The table lists the density and volume per atom of 17 crystals of two elements, calculated with PBE in VASP 6.6.1. Unlike the other columns, the mean atomic mass was fixed by the formula alone.

| crystal | structure | mean atomic mass (u) | density (g/cm³) | volume per atom (Å³) |
|---|---|---|---|---|
| PbTe | Cmmm | 167.40 | 8.71 | 31.9 |
| TaI | P6/mmm | 153.93 | 9.85 | 25.9 |
| PtBr | rock salt | 137.49 | 11.18 | 20.4 |
| Ru2Mo | cubic Laves | 99.36 | 10.98 | 15.0 |
| HfC | WC type | 95.25 | 12.02 | 13.2 |
| HgS2 | C2/m | 88.24 | 5.24 | 27.9 |
| CdBr3 | P-6m2 | 88.03 | 3.65 | 40.1 |
| NiCu2 | P6_3/mmc | 61.93 | 8.93 | 11.5 |
| Na7Bi | Fm-3m | 46.24 | 2.34 | 32.8 |
| Ca3Cl2 | P-3m1 | 38.23 | 1.72 | 36.9 |
| K4Cl3 | P-6m2 | 37.53 | 1.29 | 48.1 |
| CuSi3 | Cu3Au type | 36.95 | 4.37 | 14.0 |
| Si5Ge | P3m1 | 35.51 | 2.82 | 20.9 |
| Ti2Be | R-3m | 34.92 | 3.85 | 15.0 |
| Ca2O | P4_2/mcm | 32.05 | 1.70 | 31.3 |
| GaF3 | Pm-3n | 31.68 | 5.63 | 9.3 |
| Na2Sc | cubic Laves | 30.31 | 1.73 | 29.1 |

Crystals with a higher density mostly had a higher mean atomic mass as well. A counterexample was GaF3 compared with Na7Bi. Its density of 5.63 g/cm³ exceeded the 2.34 g/cm³ of Na7Bi, but its mean atomic mass of 31.68 u was lower than the 46.24 u of Na7Bi. The volume per atom was 32.8 Å³ for Na7Bi and 9.3 Å³ for GaF3. That difference explained why Na7Bi was the less dense one even though its atoms were heavier.